Unnamed-code calculations with r2SCAN provided the c-axis Drude plasma energies of the 11 crystals that contain tantalum in the table. The mean atomic mass is not a result of the calculations. It follows from the chemical formula.

| crystal | structure | mean atomic mass (u) | c-axis Drude plasma energy (eV) |
|---|---|---|---|
| Ta2W3 | R-3m | 182.7 | 5.439 |
| Ta2W | P-3m1 | 181.9 | 6.547 |
| TaWGe | P4/nmm | 145.8 | 2.874 |
| TaAlCoIr | P4mm | 114.8 | 5.734 |
| TiTaAg2 | P-6m2 | 111.1 | 4.025 |
| TaRuN | P4/nmm | 98.7 | 1.908 |
| Ti2TaMo3 | P4/mmm | 94.1 | 6.995 |
| TaAlCoCu | P4mm | 82.6 | 2.997 |
| TiTaNb2C2 | P3m1 | 73.1 | 3.409 |
| TiTaNbN3 | I4mm | 60.6 | 7.084 |
| TaSiC2 | P3m1 | 58.3 | 3.606 |

The values show no systematic dependence of the mean atomic mass on the c-axis Drude plasma energy. The c-axis Drude plasma energy ranges from 1.908 eV for TaRuN to 7.084 eV for TiTaNbN3.